The table below lists the net spin moment per atom, mean nearest-neighbour distance and density of 7 crystals of three elements, calculated at the RPBE level with VASP.

```json
[
  {"crystal": "FeNi2Rh", "structure": "P3m1", "net moment per atom (μB)": 1.200, "mean nearest-neighbour distance (Å)": 2.55, "density (g/cm³)": 9.2},
  {"crystal": "AlCu2Mo", "structure": "F-43m", "net moment per atom (μB)": 0.399, "mean nearest-neighbour distance (Å)": 2.64, "density (g/cm³)": 7.3},
  {"crystal": "CoW2Si", "structure": "F-43m", "net moment per atom (μB)": 0.229, "mean nearest-neighbour distance (Å)": 2.64, "density (g/cm³)": 13.3},
  {"crystal": "TaCrN2", "structure": "Pmm2", "net moment per atom (μB)": 0.104, "mean nearest-neighbour distance (Å)": 2.15, "density (g/cm³)": 11.0},
  {"crystal": "FeNi2Pt", "structure": "P3m1", "net moment per atom (μB)": 1.116, "mean nearest-neighbour distance (Å)": 2.56, "density (g/cm³)": 11.8},
  {"crystal": "CdCu2O3", "structure": "P3m1", "net moment per atom (μB)": 0.263, "mean nearest-neighbour distance (Å)": 2.03, "density (g/cm³)": 5.7},
  {"crystal": "Co3InN", "structure": "Pm-3m", "net moment per atom (μB)": 0.600, "mean nearest-neighbour distance (Å)": 2.10, "density (g/cm³)": 8.7}
]
```

Of all entries, FeNi2Rh shows the largest net spin moment per atom, 1.200 μB, and TaCrN2 the smallest, 0.104 μB. The data do not reveal a clear dependence of the density on the net spin moment per atom.